# Calculated volumes per atom for crystals that contain silver

The volumes per atom of 8 crystals that contain silver were computed in VASP at the PBEsol level and are listed here. The mean atomic mass comes from the chemical formula, not from the calculations.

| crystal | structure | mean atomic mass (u) | volume per atom (Å³) |
|---|---|---|---|
| LuMgAgB6 | Amm2 | 41.3 | 10.17 |
| Cu2AgRh | P2/m | 84.5 | 13.36 |
| Cu3AgO2 | Cmce | 55.1 | 13.84 |
| CuAg3Ru4 | R-3m | 98.9 | 14.27 |
| Ag4Hg4Pd | I4/mmm | 148.9 | 18.33 |
| Ag4AsCl | R-3m | 90.3 | 19.12 |
| Cd7Ag | Fm-3m | 111.8 | 20.13 |
| Ba2Ag2TeC | P-6m2 | 105.0 | 26.40 |

The largest volume per atom in the table belongs to Ba2Ag2TeC, at 26.40 Å³, and the smallest to LuMgAgB6, at 10.17 Å³. The volume per atom and the mean atomic mass mostly rise together across the table. The tendency fails for Ba2Ag2TeC and Ag4Hg4Pd. Although Ba2Ag2TeC has the larger volume per atom, 26.40 Å³ against 18.33 Å³, its mean atomic mass of 105.0 u is lower than the 148.9 u of Ag4Hg4Pd. Of the crystals listed, 3 contain copper. Their mean volume per atom is 13.82 Å³, while that of the others is 18.83 Å³.